### Crystals that contain oxygen: band gaps

The data cover 6 crystals that contain oxygen. Their band gaps were computed in VASP 6.6.1 at the PBEsol+D3(BJ) level. These calculations start from structures relaxed with PBE+D3(BJ). The mean atomic mass follows directly from the formula of each crystal.

```
crystal	mean atomic mass (u)	band gap (eV)
H3OF (Pnma)	7.60	6.8
AlOF (Pmmn)	20.66	5.5
MgSnO2 (P4/nmm)	43.75	1.4
CuSnO2 (P4mm)	53.56	0.0
ZnSnO2 (P4/nmm)	54.02	1.2
CdSnO2 (P4/nmm)	65.78	0.9
```

A larger band gap tends to go with a lower mean atomic mass. The rule does not hold for every pair. ZnSnO2 and CuSnO2 form an exception. The band gap of ZnSnO2 is 1.2 eV, against 0.0 eV for CuSnO2. The mean atomic mass of ZnSnO2 is 54.02 u, which is higher than the 53.56 u of CuSnO2. Among these crystals, the band gap is largest for H3OF (6.8 eV). It is smallest for CuSnO2 (0.0 eV).